# Calculated work function, density of states near the Fermi level and mean nearest-neighbour distance for films with (11-20) faces

Here are 8 films with (11-20) faces, and for each one we've got the work function, density of states near the Fermi level and mean nearest-neighbour distance, computed with PBEsol using GPAW.

| crystal | crystal structure | film | work function (eV) | DOS within 0.2 eV of the Fermi level (states/eV per atom) | mean nearest-neighbour distance (Å) |
|---|---|---|---|---|---|
| HfTi2(11-20) | P-6m2 | 4.7 Å | 3.771 | 1.9 | 2.7129 |
| TaNbC2(11-20) | P-6m2 | 9.1 Å | 3.986 | 0.6 | 2.1516 |
| Li(11-20) | – | 8 Å, Li at the surface | 2.901 | 0.6 | 2.9809 |
| ScB2(11-20) | P6/mmm | 10.9 Å | 3.744 | 0.4 | 1.9780 |
| Ba3Ca2Si10(11-20) | – | 10 Å, Ca at the surface | 3.961 | 0.4 | 2.7185 |
| Si3C(11-20) | R3m | 6.7 Å | 4.812 | 0.3 | 1.9864 |
| Al5As3P2(11-20) | – | 9 Å, P at the surface | 5.215 | 0.3 | 2.4797 |
| Al3CuAg(11-20) | P3m1 | 6.3 Å | 4.548 | 0.3 | 2.5408 |

The range of work function runs from 2.901 eV for Li(11-20) up to 5.215 eV for Al5As3P2(11-20). Work function and density of states near the Fermi level mostly pull in opposite directions in this table.

It doesn't hold for TaNbC2(11-20) compared with ScB2(11-20). Its work function is larger (3.986 eV against 3.744 eV), yet its density of states near the Fermi level, at 0.6 states/eV per atom, is higher than that of ScB2(11-20), at 0.4 states/eV per atom. With work function at 3.771 eV and 3.744 eV, HfTi2(11-20) and ScB2(11-20) are practically twins there, but not in density of states near the Fermi level, where they have 1.9 states/eV per atom and 0.4 states/eV per atom.